This table covers 19 crystals that contain potassium. The columns give minimum direct gaps, calculated with GLLB-SC using GPAW 26.7.0. Before these calculations, the structures had been relaxed with r2SCAN. The mean atomic mass comes directly from the formula, not from the calculations.

| crystal | structure | mean atomic mass (u) | minimum direct gap (eV) |
|---|---|---|---|
| K2SiF6 | Fm-3m | 24.47 | 13.731 |
| K2HfF6 | Fm-3m | 41.19 | 12.424 |
| K2GeF6 | Fm-3m | 29.42 | 10.913 |
| KCl | CsCl type | 37.27 | 9.539 |
| KSrCO3F | P-6m2 | 29.39 | 8.849 |
| K6Si2O7 | P2_1/c | 26.85 | 7.923 |
| Rb2KAsF6 | Fm-3m | 39.89 | 7.311 |
| CsKSnH6O6 | R3 | 26.18 | 6.972 |
| K3SbCl6 | Fm-3m | 45.18 | 5.218 |
| KTaO3 | cubic perovskite | 53.61 | 4.973 |
| K2HgO2 | I4/mmm | 62.16 | 4.666 |
| K2TeBr6 | Fm-3m | 76.14 | 3.335 |
| KGaSe2 | I-42d | 66.69 | 3.308 |
| K2SeBr6 | Fm-3m | 70.73 | 3.254 |
| K3AuO | Pm-3m | 66.05 | 3.033 |
| KAuCl4 | P2_1/c | 62.98 | 2.670 |
| K3Bi | Fm-3m | 81.57 | 1.856 |
| K2AgSbI6 | Fm-3m | 106.92 | 1.775 |
| KSb2 | C2/m | 94.21 | 1.206 |

The minimum direct gap and the mean atomic mass tend to move in opposite directions. K2HfF6 and CsKSnH6O6 go against the tendency. The minimum direct gap is larger for K2HfF6, at 12.424 eV against 6.972 eV. Its mean atomic mass is still higher, at 41.19 u against 26.18 u. For the 5 crystals that contain fluorine, the mean minimum direct gap is 10.646 eV. For the rest it is 4.266 eV.